**Calculated Young's modulus, Debye temperature and volume per atom of crystals of space group C2/m**

Below are 9 crystals of space group C2/m with their Young's modulus, Debye temperature and volume per atom. The values come from calculations with PET-MAD-S 1.6, run in UPET 0.3.1.

```
crystal	Young's modulus (GPa)	elastic Debye temperature (K)	volume per atom (Å³)
YSc5N6	362.11	829.81	11.85
Hf2V2CN3	351.09	555.42	10.37
Ta2Br	160.83	272.47	18.74
Ga6SbPTe4	76.37	251.12	23.33
ScAl4InN6	400.13	880.99	9.53
Y6ScInN8	266.49	585.77	14.03
AlWSe4	94.80	282.89	21.75
Mg2ZnC3N6	111.49	565.43	10.77
Hf2Ti6CN3	257.83	523.24	13.24
```

The volume per atom and the Debye temperature tend to move in opposite directions. A larger volume per atom mostly goes with a lower Debye temperature. One exception is YSc5N6. It has a larger volume per atom than Hf2V2CN3 (11.85 Å³ against 10.37 Å³), but a higher Debye temperature (829.81 K against 555.42 K). The 6 crystals that contain nitrogen have a mean volume per atom of 11.63 Å³. The others have a mean of 21.27 Å³. The volume per atom is largest for Ga6SbPTe4 (23.33 Å³) and smallest for ScAl4InN6 (9.53 Å³).